**Table of density of states near the Fermi level and Fermi velocity for crystals that contain aluminium**

I calculated the density of states near the Fermi level and Fermi velocity of 6 crystals that contain aluminium with r2SCAN in GPAW, and the table below lists the results. The geometries come from an earlier relaxation with LDA. Unlike the other columns, the mean atomic mass needs no calculation, since the formula fixes it.

| crystal | DOS within 0.2 eV of the Fermi level (states/eV per atom) | mean Fermi velocity (×10⁵ m/s) | mean atomic mass (u) |
|---|---|---|---|
| Al3Co (Cu3Au type) | 0.32 | 5.9 | 34.97 |
| AlCo (CsCl type) | 0.33 | 3.4 | 42.96 |
| TiAlNi2 (Heusler) | 0.79 | 3.1 | 48.06 |
| TiAlMo2 (Heusler) | 1.39 | 3.2 | 66.69 |
| TiAlRu2 (Heusler) | 0.83 | 3.5 | 69.25 |
| TiAlW2 (Heusler) | 1.39 | 2.9 | 110.63 |

I see the Fermi velocity and the density of states near the Fermi level moving in opposite directions in most cases: a crystal with a higher Fermi velocity usually has a lower density of states near the Fermi level. An exception I find is TiAlMo2, whose Fermi velocity (3.2 ×10⁵ m/s) is higher than that of TiAlNi2 (3.1 ×10⁵ m/s) while its density of states near the Fermi level (1.39 states/eV per atom) is higher than that of TiAlNi2 (0.79 states/eV per atom). Of all entries, Al3Co comes out with the highest Fermi velocity (5.9 ×10⁵ m/s), while TiAlW2 has the lowest (2.9 ×10⁵ m/s).